For 12 crystals that contain tellurium, the formation energy, volume per atom and density given below were obtained from rev-vdW-DF2 calculations performed in VASP. The mean atomic mass follows from the formula alone and was not calculated.

| crystal | formation energy (eV/atom) | mean atomic mass (u) | volume per atom (Å³) | density (g/cm³) |
|---|---|---|---|---|
| GeSn3Te8 (P2/m) | -0.095 | 120.8 | 30.38 | 6.6 |
| Mo2Te3Se (P-6m2) | -0.342 | 108.9 | 24.05 | 7.5 |
| V2W2Te7Se (Pm) | -0.245 | 120.1 | 24.17 | 8.3 |
| GeSb4Te6S (P-3m1) | -0.161 | 113.1 | 30.45 | 6.2 |
| Bi4Te4SO (P2/m) | -0.368 | 139.4 | 29.57 | 7.8 |
| Zr2W2TeSe7 (P3m1) | -0.762 | 102.5 | 23.33 | 7.3 |
| Re4Te5Se3 (Pm) | 0.009 | 135.0 | 23.52 | 9.5 |
| Mo2Te2SeS (P3m1) | -0.518 | 93.0 | 21.94 | 7.0 |
| W4Te7S (Cm) | -0.145 | 138.4 | 24.61 | 9.3 |
| Ge4TeSe3 (P4mm) | -0.197 | 81.9 | 24.07 | 5.6 |
| Pt4Te3Se4S (Pm) | -0.109 | 125.9 | 21.48 | 9.7 |
| Re3WTe6Se2 (P3m1) | 0.092 | 138.8 | 24.33 | 9.5 |

For the majority of entries, a higher density is accompanied by a higher mean atomic mass. Pt4Te3Se4S and Bi4Te4SO depart from this tendency. Pt4Te3Se4S has the higher density (9.7 g/cm³ against 7.8 g/cm³), yet its mean atomic mass (125.9 u) is lower than that of Bi4Te4SO (139.4 u). The lower density of Bi4Te4SO relative to Pt4Te3Se4S, despite its heavier atoms, follows entirely from its volume per atom, 29.57 Å³ compared with 21.48 Å³. The density of Pt4Te3Se4S, 9.7 g/cm³, is the highest density in the set. At the other end lies Ge4TeSe3, with 5.6 g/cm³. For the 3 crystals that contain germanium, the density averages 6.1 g/cm³. The other crystals average 8.4 g/cm³.